# Density, elastic constant C12 and elastic constant C44 in a set of crystals of space group I4/mmm

Here we have calculated the density, elastic constant C12 and elastic constant C44 for 17 crystals of space group I4/mmm, using PET-MAD-S 1.6 as the method and UPET 0.3.1 as the program, and collected the results in a table. The values of mean atomic mass are not outcomes of the calculations but follow from the formula of each crystal.

\begin{tabular}{lrrrr}
\hline
crystal & density (g/cm³) & mean atomic mass (u) & C12 (GPa) & C44 (GPa) \\
\hline
K2MgCl2F2 & 2.15 & 30 & 8.13 & 8 \\
V2Se5 & 3.46 & 71 & 92.16 & 11 \\
Ti3MoC4 & 5.87 & 36 & 112.81 & 131 \\
Sn5Te4S & 6.06 & 114 & 43.22 & 9 \\
Mg2Cu5 & 6.42 & 52 & 87.68 & 72 \\
Ti2MoCN2 & 6.53 & 39 & 282.37 & 65 \\
Cd2SnTe3 & 6.82 & 121 & 35.76 & 20 \\
Pb3Te2S & 7.76 & 151 & 45.24 & 10 \\
Cd & 8.35 & 112 & 46.33 & 15 \\
HfTi2N3 & 8.43 & 53 & 206.78 & 111 \\
GaCu2 & 8.68 & 66 & 123.03 & 84 \\
Cu2Sn & 8.72 & 82 & 92.17 & 47 \\
Ti2Ta3C5 & 10.77 & 70 & 208.70 & 122 \\
HfTa2NbC4 & 12.42 & 85 & 85.64 & 113 \\
PtBi2 & 13.22 & 204 & 51.81 & 2 \\
HfAuGe & 13.75 & 149 & 149.46 & 30 \\
V4Au5 & 13.90 & 132 & 153.75 & 71 \\
\hline
\end{tabular}

The elastic constant C44 and the elastic constant C12 generally go up together here: where the elastic constant C44 is higher, the elastic constant C12 is usually higher too. Not every pair follows the trend, however. Ti3MoC4 has a higher elastic constant C44 than Ti2MoCN2, with 131 GPa compared with 65 GPa, but its elastic constant C12 of 112.81 GPa is lower than the 282.37 GPa of Ti2MoCN2. We see the same kind of exception when we compare HfTa2NbC4 with HfAuGe. The elastic constant C44 of HfTa2NbC4 is higher, 113 GPa rather than 30 GPa, but its elastic constant C12 is lower, with 85.64 GPa for HfTa2NbC4 and 149.46 GPa for HfAuGe. If we separate the crystals that contain carbon from the others, we find a mean elastic constant C44 of 108 GPa for these 4 and 38 GPa for the remaining ones.